**Notes on densities of states near the Fermi level of crystals of three elements**

I used GPAW 26.7.0 with PBE to calculate the densities of states near the Fermi level of the 16 crystals of three elements in this table. The geometries come from an earlier relaxation with PBEsol. Unlike the other columns, the mean atomic mass follows directly from the formula.

| crystal | structure | DOS within 0.2 eV of the Fermi level (states/eV per atom) | mean atomic mass (u) |
|---|---|---|---|
| Ga4Sb3P | P-43m | 0.014 | 84.4 |
| InB3P4 | P-4m2 | 0.049 | 33.9 |
| HfTiC2 | I4_1/amd | 0.142 | 62.6 |
| NiRhAs | P4/nmm | 0.162 | 78.8 |
| Pt6SiGe2 | P-6 | 0.200 | 149.3 |
| HfTa2Si6 | C222 | 0.209 | 78.8 |
| Ni2SiGe | Pmc2_1 | 0.282 | 54.5 |
| InAuSn | R-3m | 0.363 | 143.5 |
| AgPdSn8 | C222 | 0.391 | 116.4 |
| Ti2Al5Ni | P2 | 0.610 | 36.2 |
| Hf2NbO6 | P-3m1 | 0.686 | 60.7 |
| ScZrPt4 | F-43m | 0.691 | 152.8 |
| CuAgO4 | Amm2 | 0.705 | 39.2 |
| LiAg2O6 | P321 | 0.811 | 35.4 |
| CoNiPd2 | Pmm2 | 1.026 | 82.6 |
| Cs2NbF6 | P-3m1 | 1.141 | 52.5 |

Of all entries, Cs2NbF6 comes out with the highest density of states near the Fermi level (1.141 states/eV per atom). The lowest density of states near the Fermi level is that of Ga4Sb3P, at 0.014 states/eV per atom. Set side by side, the densities of states near the Fermi level and mean atomic masses of these crystals show no clear pattern.